We calculated the band gap, energy above the bulk and mean nearest-neighbour distance for 10 sheets that contain aluminium with PBE+D3(BJ) in GPAW 26.7.0, and the results are listed below.

\begin{tabular}{lrrrr}
\hline
crystal & form & band gap (eV) & energy above the bulk (J/m²) & mean nearest-neighbour distance (Å) \\
\hline
VAlSe2S2 & single layer & 0.00 & 0.5 & 2.38 \\
VAlTe4 & single layer & 0.00 & 0.5 & 2.73 \\
VAlTe2Se2 & single layer & 0.00 & 0.5 & 2.56 \\
NbAlTe4 & single layer & 0.00 & 0.5 & 2.77 \\
TaAlTe4 & 2 layers & 0.00 & 0.5 & 2.75 \\
AlBiS3 & 2 layers & 0.34 & 0.4 & 2.42 \\
AlInS3 & 3 layers & 1.00 & 0.3 & 2.40 \\
ZnAl2P2I2 & single layer & 1.52 & 0.3 & 2.41 \\
AlGaTe2 & single layer & 1.88 & 0.3 & 2.58 \\
AlOF & single layer & 5.72 & 0.3 & 1.86 \\
\hline
\end{tabular}

Crystals with a larger band gap mostly have a lower energy above the bulk.